# Values of ionisation energy and surface energy for films that contain sulfur

Calculations with PBE, performed in GPAW, provide the ionisation energy and surface energy of the 14 films that contain sulfur shown below.

| crystal | crystal structure | film | ionisation energy (eV) | surface energy (J/m²) |
|---|---|---|---|---|
| CoSbS(001) | P2_13 | 11.7 Å | 4.7 | 0.853 |
| LiCrSeS(11-20) | R3m | 7.2 Å | 4.6 | 0.746 |
| In4SeS5(100) | C2 | 14.6 Å | 6.0 | 0.332 |
| SnS2(001) | Fd-3m | 10.5 Å | 6.0 | 0.296 |
| ZnBeTeS(11-20) | R3m | 7.8 Å | 5.3 | -0.051 |
| CuAgS2(010) | P2_1/c | 7.0 Å | 5.3 | 0.456 |
| Al2SeS(100) | Pmn2_1 | 11.2 Å | 5.3 | 0.560 |
| K2Ge2CS(11-20) | P3m1 | 7.0 Å | 1.7 | -0.263 |
| ZnS(110) | zinc blende | 3.9 Å | 6.1 | 0.321 |
| Li2ScBiS4(010) | C2/m | 5.7 Å | 5.0 | 0.765 |
| Zn3Te2S(010) | Cm | 12.6 Å | 5.2 | 0.299 |
| KLi2PS4(100) | I-42m | 16.3 Å | 5.8 | 0.249 |
| GaInS3(11-20) | R3c | 6.4 Å | 6.3 | 0.268 |
| PbS(10-10) | P6_3mc | 7.1 Å | 5.0 | 0.226 |

Of the crystals listed, CoSbS(001) has the highest surface energy, at 0.853 J/m², and K2Ge2CS(11-20) has the lowest, at -0.263 J/m². No clear relation between the ionisation energy and the surface energy is apparent in this table.